Table of mean nearest-neighbour distances for crystals of space group I-4m2

We look at 12 crystals of space group I-4m2 in this table. The mean nearest-neighbour distances were calculated with r2SCAN, using the unnamed plane-wave code. Mean atomic mass comes straight from the chemical formula, not from the calculations.

| crystal | mean atomic mass (u) | mean nearest-neighbour distance (Å) |
|---|---|---|
| InSn | 116.76 | 3.0229 |
| Mg2Cd3Te5 | 102.38 | 2.8146 |
| GeAs2Te2S2 | 77.40 | 2.6864 |
| La3Ta2N3O4 | 73.72 | 2.1739 |
| LaTaO4 | 63.98 | 2.0368 |
| GeSb2S4 | 63.48 | 2.7014 |
| CsKOs4O12 | 62.50 | 2.0263 |
| LuScTa2O8 | 59.15 | 1.8947 |
| ZrTi2WC4 | 52.36 | 2.1905 |
| LuScNb2O8 | 44.48 | 1.8938 |
| LuScV2O8 | 37.48 | 1.7852 |
| Si3GeC2 | 30.15 | 1.9980 |

Compare the mean atomic mass with the mean nearest-neighbour distance. On the whole, a higher mean atomic mass comes with a larger mean nearest-neighbour distance. Compare La3Ta2N3O4 with GeSb2S4. The mean atomic mass is 73.72 u for La3Ta2N3O4 and 63.48 u for GeSb2S4. By the tendency, you would expect the opposite of what we find: the mean nearest-neighbour distance of La3Ta2N3O4 is smaller, 2.1739 Å against 2.7014 Å. The mean nearest-neighbour distance spans a range from 1.7852 Å for LuScV2O8 to 3.0229 Å for InSn. Here is a pair with almost the same mean atomic mass: GeSb2S4 at 63.48 u, CsKOs4O12 at 62.50 u. The mean nearest-neighbour distance tells them apart. It is 2.7014 Å for GeSb2S4 and 2.0263 Å for CsKOs4O12. A calculated crystal is not always a real one. Calculations of this kind do not show whether all of these can be made, and some exist only on paper.